# Mean nearest-neighbour distance, maximum zone-centre phonon frequency without LO shift and minimum optical phonon frequency of crystals with the Heusler structure: calculated values

This table gives calculated values of the mean nearest-neighbour distance, maximum zone-centre phonon frequency without LO shift and minimum optical phonon frequency for 6 crystals with the Heusler structure. The calculations used HISS and were carried out in the unnamed code.

| crystal | mean nearest-neighbour distance (Å) | max. phonon at Γ, no LO shift (cm⁻¹) | min. optical phonon at Γ (cm⁻¹) |
|---|---|---|---|
| TaW2Mo | 2.75 | 239 | 179.7 |
| LiCo2Ge | 2.37 | 530 | 277.9 |
| Al2CuIr | 2.58 | 323 | 121.6 |
| Al2PtIr | 2.61 | 328 | 102.3 |
| TaNbW2 | 2.78 | 241 | 160.3 |
| MnAlCu2 | 2.61 | 260 | 128.5 |

The mean nearest-neighbour distance ranges from 2.37 Å for LiCo2Ge to 2.78 Å for TaNbW2. As a rule, though with some deviations, the crystals whose maximum zone-centre phonon frequency without LO shift is higher are those whose mean nearest-neighbour distance is smaller. One deviation concerns Al2PtIr and Al2CuIr. The maximum zone-centre phonon frequency without LO shift is higher for Al2PtIr, at 328 cm⁻¹ against 323 cm⁻¹, but the mean nearest-neighbour distance of Al2PtIr, 2.61 Å, is larger than that of Al2CuIr, 2.58 Å.